# Calculated substitution energy and maximum gap near the Fermi level for point defects in crystals that contain tellurium

The following values of substitution energy and maximum gap near the Fermi level were obtained by calculation for 15 point defects in crystals that contain tellurium. All calculations used PBEsol as implemented in the unnamed plane-wave code.

```
crystal,crystal structure,defect,substitution energy (eV),max. gap near the Fermi level (eV)
In2Bi2Sb2Te9,–,"Mg-doped, sheet, cell of 30 atoms",-0.6,0.4
CdTe,wurtzite,"S-doped, cell of 36 atoms",-0.3,0.6
Mo4Te4SeS3,–,"Ta-doped, sheet, cell of 48 atoms",-0.3,1.1
Sb4Te3S3,–,"Br-doped, sheet, cell of 20 atoms",-0.2,0.7
PbTe,rock salt,"S-doped, cell of 32 atoms",-0.1,0.5
Cd5TeSeS3,R3m,"I-doped, cell of 40 atoms",0.2,0.3
Ga2TeS2,I4_1md,"I-doped, cell of 30 atoms",0.8,1.6
MgCd3Te4,R3m,"Ga-doped, cell of 32 atoms",0.9,0.6
Zn5HgTe5Se,P3m1,"Cu-doped, cell of 36 atoms",1.0,0.3
MgHgTe2,I-42d,"As-doped, cell of 40 atoms",1.4,0.8
Ga2Ag2TeS3,C2,"P-doped, cell of 32 atoms",1.4,0.5
Mg2InAgTe4,I-42m,"Si-doped, cell of 32 atoms",1.6,0.8
In6TeSe3S2,–,"P-doped, sheet, cell of 36 atoms",1.9,1.1
MgZn2Hg2Te5,I-4m2,"Au-doped, cell of 50 atoms",2.2,0.3
ZnCd2Te3,Imm2,"Sb-doped, cell of 30 atoms",2.4,1.0
```

The maximum gap near the Fermi level does not follow the substitution energy in any evident way here. The 3 crystals that contain zinc have a mean substitution energy of 1.9 eV. The others have a mean of 0.6 eV. The substitution energy ranges from -0.6 eV for Mg-doped In2Bi2Sb2Te9 to 2.4 eV for Sb-doped ZnCd2Te3.

All defects are taken as neutral. Their energies are given for exchange of atoms with the pure elements.